**Calculated band gap and effective hole mass of crystals that contain zinc**

The table gives the band gap and effective hole mass of 10 crystals that contain zinc, all of which I computed at the LDA level using GPAW 26.7.0. The structures used here had been relaxed beforehand with r2SCAN, a different method.

```
crystal     structure  band gap (eV)  hole mass (mₑ)
Zn2BeS3          P3m1          2.570           0.419
ZnGe2O5           P-1          1.992           2.701
ZnSn2O3          C2/m          1.303           0.828
CdZnS2          P-4m2          1.163           0.285
ZnCd3S4            Cm          1.000           0.308
ZnCd3S4            Pm          0.978           0.313
MgZn2Hg2S5       Imm2          0.868           0.275
ZnCd5SeS5          P2          0.829           0.258
MgZnCd2O4          P1          0.486           0.385
Zn2BeHg3S6         Cm          0.344           0.175
```

Of all entries, Zn2BeS3 has the largest band gap (2.570 eV) and Zn2BeHg3S6 the smallest (0.344 eV). As a rule, though not without exceptions, the crystals with a larger effective hole mass are also those whose band gap is larger. An exception: MgZnCd2O4 has a larger effective hole mass than CdZnS2 (0.385 mₑ against 0.285 mₑ), yet its band gap of 0.486 eV is smaller than the 1.163 eV of CdZnS2.